## Data on crystals that contain carbon: volume per atom and density

For 11 crystals that contain carbon, the volume per atom and density given here were obtained from non-SCC DFTB calculations carried out with DFTB+. The mean atomic mass listed in the table is not a result of the calculations but follows directly from the chemical formula.

```json
[
  {"crystal": "Si2CN4", "structure": "P2_1/m", "volume per atom (Å³)": 9.0, "density (g/cm³)": 3.3, "mean atomic mass (u)": 17.7},
  {"crystal": "SiC", "structure": "zinc blende", "volume per atom (Å³)": 10.5, "density (g/cm³)": 3.2, "mean atomic mass (u)": 20.0},
  {"crystal": "SiC", "structure": "P6_3mc", "volume per atom (Å³)": 10.5, "density (g/cm³)": 3.2, "mean atomic mass (u)": 20.0},
  {"crystal": "SiC", "structure": "wurtzite", "volume per atom (Å³)": 10.6, "density (g/cm³)": 3.2, "mean atomic mass (u)": 20.0},
  {"crystal": "SiC2", "structure": "P3m1", "volume per atom (Å³)": 9.2, "density (g/cm³)": 3.2, "mean atomic mass (u)": 17.4},
  {"crystal": "SiC2", "structure": "P-3m1", "volume per atom (Å³)": 9.3, "density (g/cm³)": 3.1, "mean atomic mass (u)": 17.4},
  {"crystal": "SiC", "structure": "R-3m", "volume per atom (Å³)": 11.0, "density (g/cm³)": 3.0, "mean atomic mass (u)": 20.0},
  {"crystal": "SiC", "structure": "P-6m2", "volume per atom (Å³)": 11.0, "density (g/cm³)": 3.0, "mean atomic mass (u)": 20.0},
  {"crystal": "SiC", "structure": "Pmma", "volume per atom (Å³)": 11.2, "density (g/cm³)": 3.0, "mean atomic mass (u)": 20.0},
  {"crystal": "SiC", "structure": "P4_2/mnm", "volume per atom (Å³)": 11.2, "density (g/cm³)": 3.0, "mean atomic mass (u)": 20.0},
  {"crystal": "SiC", "structure": "Amm2", "volume per atom (Å³)": 11.3, "density (g/cm³)": 2.9, "mean atomic mass (u)": 20.0}
]
```

The volume per atom ranges from 9.0 Å³ for Si2CN4 up to 11.3 Å³ for SiC (Amm2). In general, a higher density goes along with a smaller volume per atom in this set. This is not without exceptions. SiC (wurtzite), whose density of 3.2 g/cm³ is higher than that of SiC2 (P-3m1) (3.1 g/cm³), has a volume per atom of 10.6 Å³, which is larger than the 9.3 Å³ of SiC2 (P-3m1).